Crystals that contain titanium compared by mean nearest-neighbour distance and density of states near the Fermi level

For each of 15 crystals that contain titanium the table gives mean nearest-neighbour distance and density of states near the Fermi level from HSE12s calculations run in the unnamed code.

<table>
<tr><th>crystal</th><th>structure</th><th>mean nearest-neighbour distance (Å)</th><th>DOS within 0.2 eV of the Fermi level (states/eV per atom)</th></tr>
<tr><td>Ti2N</td><td>I4_1/amd</td><td>2.025</td><td>0.287</td></tr>
<tr><td>Sr2Ti2O5</td><td>P4/mmm</td><td>2.110</td><td>0.144</td></tr>
<tr><td>Ti2Pb2O5</td><td>P4/mmm</td><td>2.120</td><td>0.196</td></tr>
<tr><td>TiWSi4</td><td>F222</td><td>2.486</td><td>0.194</td></tr>
<tr><td>TiMoSi4</td><td>F222</td><td>2.487</td><td>0.204</td></tr>
<tr><td>TiNi3</td><td>Cu3Au type</td><td>2.513</td><td>0.311</td></tr>
<tr><td>Ti2Ni</td><td>I4/mcm</td><td>2.522</td><td>0.759</td></tr>
<tr><td>TiTaSi4</td><td>F222</td><td>2.526</td><td>0.210</td></tr>
<tr><td>TiNbSi4</td><td>F222</td><td>2.528</td><td>0.209</td></tr>
<tr><td>TiCu</td><td>P4/nmm</td><td>2.596</td><td>0.472</td></tr>
<tr><td>TiTaMo4</td><td>Cmmm</td><td>2.695</td><td>0.466</td></tr>
<tr><td>TiIr3</td><td>Cu3Au type</td><td>2.705</td><td>0.485</td></tr>
<tr><td>TiAl5</td><td>C2/m</td><td>2.762</td><td>0.479</td></tr>
<tr><td>TiAl3</td><td>Cu3Au type</td><td>2.795</td><td>0.494</td></tr>
<tr><td>Ti3In</td><td>P4/mmm</td><td>2.832</td><td>0.698</td></tr>
</table>

The mean nearest-neighbour distance ranges from 2.025 Å for Ti2N to 2.832 Å for Ti3In. Sorting by density of states near the Fermi level roughly sorts by mean nearest-neighbour distance as well, with larger mean nearest-neighbour distances mostly among crystals of higher density of states near the Fermi level. An exception: Ti2Ni has a higher density of states near the Fermi level than TiTaMo4 (0.759 states/eV per atom against 0.466 states/eV per atom), yet its mean nearest-neighbour distance is smaller (2.522 Å against 2.695 Å). Likewise, Ti2N has a higher density of states near the Fermi level than TiWSi4 (0.287 states/eV per atom vs. 0.194 states/eV per atom), while its mean nearest-neighbour distance is smaller (2.025 Å vs. 2.486 Å).